The minimum optical phonon frequency and Poisson's ratio of 13 crystals of space group Imm2 are shown below. They were computed with SevenNet at the SevenNet-0 level.

| crystal | min. optical phonon at Γ (cm⁻¹) | Poisson's ratio |
|---|---|---|
| Cd2PbTe2Se | 27.92 | 0.410 |
| GaInCu2O4 | 32.53 | 0.381 |
| Mg2Zn3O5 | 85.50 | 0.349 |
| Nb2CO | 114.01 | 0.348 |
| ZrTiCrN3 | 140.28 | 0.341 |
| TaNbP2 | 109.82 | 0.337 |
| Cd2SnTe2Se | 14.69 | 0.336 |
| ZrTi2NbO8 | 77.28 | 0.323 |
| ZrHf3N4 | 103.58 | 0.321 |
| TaNbC2 | 140.80 | 0.315 |
| In3As2P | 57.19 | 0.315 |
| GaIn4As4P | 38.96 | 0.310 |
| Ga5As4P | 61.79 | 0.304 |

Cd2PbTe2Se has the highest Poisson's ratio in the table (0.410). The lowest belongs to Ga5As4P (0.304). In this table, the minimum optical phonon frequency and the Poisson's ratio show no clear relation. The table holds 3 crystals that contain arsenic. The mean Poisson's ratio is 0.310 for these and 0.346 for the rest.